**Calculated bulk modulus and lattice parameter c of crystals of the CdI2 type**

The bulk modulus and lattice parameter c shown below were computed for 9 crystals of the CdI2 type using PET-OMat-S+D3(BJ) in UPET.

<table>
<tr><th>crystal</th><th>bulk modulus (GPa)</th><th>c (Å)</th></tr>
<tr><td>MgI2</td><td>17.9</td><td>6.82</td></tr>
<tr><td>MgBr2</td><td>25.6</td><td>6.24</td></tr>
<tr><td>ZrSe2</td><td>41.2</td><td>6.03</td></tr>
<tr><td>VBr2</td><td>26.7</td><td>5.99</td></tr>
<tr><td>SiS2</td><td>51.2</td><td>5.81</td></tr>
<tr><td>MgCl2</td><td>24.5</td><td>5.81</td></tr>
<tr><td>HfS2</td><td>42.2</td><td>5.73</td></tr>
<tr><td>ZrS2</td><td>41.2</td><td>5.70</td></tr>
<tr><td>SiO2</td><td>111.0</td><td>4.46</td></tr>
</table>

At one end of the range stands SiO2, with a bulk modulus of 111.0 GPa, and at the other MgI2, with 17.9 GPa. A higher bulk modulus generally goes along with a smaller lattice parameter c in this set. Not every pair follows this pattern. Although ZrSe2 has a higher bulk modulus than MgCl2, 41.2 GPa versus 24.5 GPa, its lattice parameter c of 6.03 Å is larger than that of MgCl2, which is 5.81 Å. A second exception concerns SiS2 and ZrS2. Although SiS2 has the higher bulk modulus (51.2 GPa against 41.2 GPa), its lattice parameter c is larger than that of ZrS2 (5.81 Å against 5.70 Å). In the sequence MgCl2 24.5 GPa, MgBr2 25.6 GPa, MgI2 17.9 GPa, where only one element changes down a group, the bulk modulus rises at some steps and falls at others.